# Calculated lattice parameter a and formation energy of crystals with the wurtzite structure

For 12 crystals with the wurtzite structure, the table gives the lattice parameter a and formation energy as obtained from PET-OMAD-S calculations carried out with UPET.

```
crystal  a (Å)  formation energy (eV/atom)
SiSn      4.22                        0.14
HfN       3.41                       -1.53
InSi      4.00                        0.48
SiPb      4.35                        0.46
PdSe      3.76                       -0.08
SiGe      3.90                        0.01
CuCl      3.71                       -0.41
WAs       2.98                        0.36
LiCl      3.88                       -1.86
WC        3.13                        0.52
MoN       2.93                       -0.31
LiI       4.50                       -1.33
```

Of the crystals listed, LiI has the largest lattice parameter a, 4.50 Å, and MoN the smallest, 2.93 Å. No clear trend links the formation energy to the lattice parameter a among the entries listed.